This entry records change in volume per atom, maximum gap near the Fermi level, substitution energy and distance to the site's neighbours of 10 zinc-doped crystals that contain sulfur. The values were calculated with PBEsol, using VASP 6.6.1.

| crystal | crystal structure | defect | change in volume (%) | max. gap near the Fermi level (eV) | substitution energy (eV) | mean distance to neighbours (Å) |
|---|---|---|---|---|---|---|
| Li3SbS3 | R-3 | Zn-doped, cell of 28 atoms | −4.9 | 1.89 | 0.22 | 2.52 |
| MgTiBi2S6 | R3 | Zn-doped, cell of 30 atoms | −3.5 | 0.77 | 0.64 | 2.56 |
| CdHgS2 | R3m | Zn-doped, cell of 28 atoms | −2.0 | 0.26 | −1.22 | 2.34 |
| Cd2HgS3 | P3m1 | Zn-doped, cell of 36 atoms | −1.6 | 0.47 | −1.19 | 2.35 |
| Au3AsS3 | R3c | Zn-doped, cell of 28 atoms | −1.6 | 0.93 | 0.42 | 2.31 |
| CdPbSeS | R3m | Zn-doped, cell of 28 atoms | −1.3 | 0.42 | 0.25 | 2.66 |
| GaAgSeS | P-4 | Zn-doped, cell of 32 atoms | −0.2 | 0.66 | 0.77 | 2.32 |
| InAgS2 | I-42d | Zn-doped, cell of 32 atoms | −0.1 | 0.24 | −0.27 | 2.37 |
| AlGa2InS6 | R3 | Zn-doped, cell of 30 atoms | 0.1 | 1.11 | 1.08 | 2.54 |
| Al2CdS4 | I-4 | Zn-doped, cell of 35 atoms | 0.1 | 2.63 | 2.60 | 2.31 |

Where the maximum gap near the Fermi level was larger, the substitution energy was mostly higher too. Zn-doped Li3SbS3 and Zn-doped GaAgSeS did not fit the tendency. Zn-doped Li3SbS3 had the larger maximum gap near the Fermi level, 1.89 eV against 0.66 eV, and still the lower substitution energy, 0.22 eV against 0.77 eV. Of the crystals listed, Zn-doped Al2CdS4 had the largest maximum gap near the Fermi level, 2.63 eV, and Zn-doped InAgS2 the smallest maximum gap near the Fermi level, 0.24 eV. Each defect was neutral, and its energy was calculated for exchange of atoms with the pure elements.